Net spin moments per atom for a set of crystals of space group R-3m

Calculations with PBEsol in Quantum ESPRESSO 7.5 gave the net spin moments per atom of 10 crystals of space group R-3m, which are listed here. The geometries used here had been relaxed with PBE. The column of mean atomic mass follows from composition alone.

| crystal | net moment per atom (μB) | mean atomic mass (u) |
|---|---|---|
| Al4Co | 0.1 | 33.4 |
| Li3Ni3RuO8 | 0.2 | 28.4 |
| LiNiO2 | 0.2 | 24.4 |
| Li3VNi3O8 | 0.3 | 25.1 |
| NiPd | 0.5 | 82.6 |
| Ni3Pd2 | 0.6 | 77.8 |
| Co2NiIr | 1.2 | 92.2 |
| InFe2Co4Si | 1.3 | 61.3 |
| InFe2Co4Pb | 1.4 | 83.7 |
| FePd | 1.6 | 81.1 |

The mean atomic mass and the net spin moment per atom generally rise together across the table. NiPd and InFe2Co4Si run against this tendency: NiPd has the higher mean atomic mass (82.6 u against 61.3 u), yet its net spin moment per atom is smaller (0.5 μB against 1.3 μB). The tendency also fails for Co2NiIr relative to FePd. With a higher mean atomic mass of 92.2 u compared with 81.1 u, Co2NiIr nevertheless shows a smaller net spin moment per atom, 1.2 μB against 1.6 μB. Crystals that contain iron, 3 in number, average a net spin moment per atom of 1.4 μB. The rest average 0.4 μB. Of the crystals listed, FePd has the largest net spin moment per atom (1.6 μB) and Al4Co the smallest net spin moment per atom (0.1 μB). NiPd and InFe2Co4Pb have nearly the same mean atomic mass (82.6 u and 83.7 u), but their net spin moment per atom differs clearly: 0.5 μB against 1.4 μB.